Screening of crystals of space group Cmcm by volume per atom and Fermi velocity

For this screening we calculated the volume per atom and Fermi velocity of 6 crystals of space group Cmcm using PBEsol as implemented in VASP, and the results are collected in the table. Mean atomic masses are included for reference. They come from the formulas, not from the calculations.

<table>
<tr><th>crystal</th><th>mean atomic mass (u)</th><th>volume per atom (Å³)</th><th>mean Fermi velocity (×10⁵ m/s)</th></tr>
<tr><td>CoRh</td><td>80.92</td><td>12.173</td><td>2.072</td></tr>
<tr><td>Ni</td><td>58.69</td><td>10.907</td><td>2.231</td></tr>
<tr><td>Co</td><td>58.93</td><td>10.921</td><td>2.994</td></tr>
<tr><td>CoB</td><td>34.87</td><td>7.583</td><td>3.239</td></tr>
<tr><td>Pt</td><td>195.08</td><td>15.120</td><td>3.934</td></tr>
<tr><td>Ga</td><td>69.72</td><td>17.895</td><td>13.044</td></tr>
</table>

Crystals with a larger volume per atom mostly have a higher mean atomic mass as well, though the trend is not strict. Not every crystal fits, though. Ga has a volume per atom of 17.895 Å³ against 12.173 Å³ for CoRh, but its mean atomic mass, at 69.72 u, is lower than the 80.92 u of CoRh. Averaged over the 3 crystals that contain cobalt, the volume per atom is 10.226 Å³. For the others it is 14.641 Å³.